Electron affinity and mean nearest-neighbour distance of sheets that contain selenium

We calculated the electron affinity and mean nearest-neighbour distance of 16 sheets that contain selenium with r2SCAN. The calculations were run in GPAW 26.7.0. The results are in the table.

| crystal | electron affinity (eV) | mean nearest-neighbour distance (Å) |
|---|---|---|
| Pb4Se3S | 2.9 | 2.754 |
| PtSnSe2S2 | 4.8 | 2.474 |
| HfSe2 | 4.9 | 2.675 |
| ZrSnSe4 | 6.2 | 2.692 |
| Nb2WMoSe8 | 5.6 | 2.549 |
| Al4GaInTe3Se3 | 3.6 | 2.516 |
| Al2SeS | 3.9 | 2.385 |
| ZrSnSe2S2 | 6.2 | 2.622 |
| ZrHf4Se10 | 5.0 | 2.675 |
| Mo2SeS3 | 4.3 | 2.424 |
| BiSbTeSe2 | 4.7 | 2.905 |
| HfPtSe2S2 | 5.1 | 2.469 |
| Pb8SeS7 | 2.6 | 2.671 |
| MnBi2Se4 | 4.5 | 2.799 |
| In2SeS | 4.3 | 2.588 |
| PtSnSe4 | 4.7 | 2.553 |

We see no clear link between the mean nearest-neighbour distance and the electron affinity here. The 3 crystals that contain zirconium have a mean electron affinity of 5.8 eV. For the rest, the mean is 4.3 eV. HfSe2 and Pb8SeS7 have almost the same mean nearest-neighbour distance, 2.675 Å and 2.671 Å. But their electron affinity is clearly different: 4.9 eV for HfSe2 and 2.6 eV for Pb8SeS7.